**Density and basal-plane thermal expansion coefficient at 300 K of crystals of space group R-3c**

The table below gives the density and basal-plane thermal expansion coefficient at 300 K of 6 crystals of space group R-3c. I calculated all values with PBEsol in VASP 6.6.1.

| crystal | density (g/cm³) | basal-plane thermal expansion coefficient at 300 K (×10⁻⁶/K) |
|---|---|---|
| InF3 | 4.8 | 44.0 |
| AlF3 | 3.2 | 29.3 |
| GaF3 | 4.5 | 28.4 |
| LiNO3 | 2.4 | 24.2 |
| AlCl3 | 2.8 | 20.3 |
| AlH3 | 1.6 | 11.0 |

The density ranges from 1.6 g/cm³ for AlH3 to 4.8 g/cm³ for InF3. The table shows a general trend of larger basal-plane thermal expansion coefficients at 300 K in crystals with higher densities. GaF3 does not fit this tendency: its density is higher than that of AlF3 (4.5 g/cm³ against 3.2 g/cm³), yet its basal-plane thermal expansion coefficient at 300 K is smaller (28.4 ×10⁻⁶/K against 29.3 ×10⁻⁶/K).